### A table of crystals that contain carbon with their volume per atom and shear modulus

Calculations with optB88-vdW in VASP give the volume per atom and shear modulus for the 8 crystals that contain carbon in the table below.

| crystal | structure | volume per atom (Å³) | shear modulus (GPa) |
|---|---|---|---|
| SiC | wurtzite | 10.513 | 188.24 |
| HfC | rock salt | 12.550 | 185.84 |
| V2CN | P-6m2 | 10.356 | 101.28 |
| TaC | zinc blende | 14.129 | 81.99 |
| CO2 | Cmce | 13.630 | 6.32 |
| CO2 | rutile | 13.705 | 4.52 |
| Se2C | rutile | 30.064 | 1.95 |
| CS2 | rutile | 25.982 | 1.77 |

The volume per atom ranges from 10.356 Å³ for V2CN up to 30.064 Å³ for Se2C. On the whole, the shear modulus is lower where the volume per atom is larger, although this is a tendency and not a strict rule.

One exception: SiC has a larger volume per atom than V2CN (10.513 Å³ against 10.356 Å³), while its shear modulus is higher (188.24 GPa against 101.28 GPa). SiC and V2CN have nearly the same volume per atom, 10.513 Å³ and 10.356 Å³, but clearly different shear moduli: 188.24 GPa and 101.28 GPa.